# Electron affinity and band gap across films that contain phosphorus

Each of the 6 films that contain phosphorus below appears with its electron affinity and band gap. The values come from calculations with RPBE in SIESTA.

```
crystal        crystal structure    film  electron affinity (eV)  band gap (eV)
ZnP2O6(001)                 C2/c   4.7 Å                   5.087           2.96
Al2PN(11-20)                 R3m   3.4 Å                   2.930           2.75
GaAlP2(11-20)                R3m   7.8 Å                   3.972           1.47
Ga3SbP2(010)                Imm2  18.2 Å                   3.789           0.60
InBP2(11-20)                 R3m   3.7 Å                   3.948           1.24
In3AsP2(010)                Imm2  19.2 Å                   4.299           0.58
```

The electron affinity ranges from 2.930 eV for Al2PN(11-20) to 5.087 eV for ZnP2O6(001). The band gap and the electron affinity show no clear relation in this table.